**Table of Young's modulus, lattice parameter c and transverse speed of sound for crystals of the WC type**

For 8 crystals of the WC type, the Young's modulus, lattice parameter c and transverse speed of sound given below were calculated with PET-OMAD-S using UPET.

| crystal | Young's modulus (GPa) | c (Å) | transverse speed of sound (km/s) |
|---|---|---|---|
| LiMg | 31.02 | 4.99 | 3.12 |
| LiIr | 165.14 | 4.36 | 2.23 |
| CuRu | 195.72 | 4.30 | 2.58 |
| NbAs | 218.71 | 3.49 | 3.27 |
| ZrS | 232.29 | 3.43 | 4.00 |
| TaN | 494.09 | 2.87 | 3.62 |
| MoC | 522.49 | 2.81 | 4.91 |
| VN | 605.07 | 2.62 | 6.31 |

VN shows the highest transverse speed of sound in the table (6.31 km/s), while LiIr shows the lowest transverse speed of sound (2.23 km/s). On the whole, the Young's modulus increases with the transverse speed of sound, though the trend admits exceptions. Take LiMg and LiIr. The transverse speed of sound of LiMg is higher, 3.12 km/s against 2.23 km/s, but its Young's modulus, 31.02 GPa, is lower than that of LiIr, 165.14 GPa.